## Computed Young's modulus and formation energy for a set of crystals of three elements

The following data cover 6 crystals of three elements. For each crystal they give the Young's modulus and formation energy, calculated with PBE in GPAW.

| crystal | Young's modulus (GPa) | formation energy (eV/atom) |
|---|---|---|
| CsLi3S2 (P-3m1) | 8.23 | -1.04 |
| Cs2HI (P4/mbm) | 11.36 | -0.86 |
| Cs2IF (P4/mbm) | 12.55 | -2.08 |
| Ti2PBr (P-6m2) | 148.77 | -0.86 |
| SiGe2C3 (Cm) | 322.01 | 0.44 |
| YSc2N3 (Immm) | 332.28 | -1.79 |

Of the crystals listed, SiGe2C3 has the highest formation energy, at 0.44 eV/atom. The lowest formation energy belongs to Cs2IF, at -2.08 eV/atom. No systematic trend links the formation energy to the Young's modulus in this set.